# Calculated Poisson's ratio, formation energy and transverse speed of sound of crystals that contain iron

The table lists the Poisson's ratio, formation energy and transverse speed of sound of 8 crystals that contain iron, as calculated with PET-OMat-S in UPET.

| crystal | structure | Poisson's ratio | formation energy (eV/atom) | transverse speed of sound (km/s) |
|---|---|---|---|---|
| Fe2TeSe | R-3m | 0.345 | 0.1725 | 2.38 |
| MnFeCo2Ni2Pt2 | Pmmm | 0.250 | −0.1657 | 2.75 |
| Fe2Ni5Pt | Pmmm | 0.271 | −0.1229 | 2.95 |
| FeCo2Ni | Pmmm | 0.320 | 0.0167 | 2.85 |
| FeNi2Au | Pmma | 0.343 | 0.0438 | 2.16 |
| Fe4Co2SiGe | P-4m2 | 0.313 | −0.2677 | 3.38 |
| Fe2CoPd | Pmmm | 0.369 | 0.0008 | 2.34 |
| Fe2CoNi5 | Pmmm | 0.269 | −0.0770 | 3.30 |

The transverse speed of sound is mostly lower where the formation energy is higher. This tendency is not followed by Fe2CoNi5 and MnFeCo2Ni2Pt2. Although Fe2CoNi5 has the higher formation energy (−0.0770 eV/atom against −0.1657 eV/atom), its transverse speed of sound is higher (3.30 km/s against 2.75 km/s).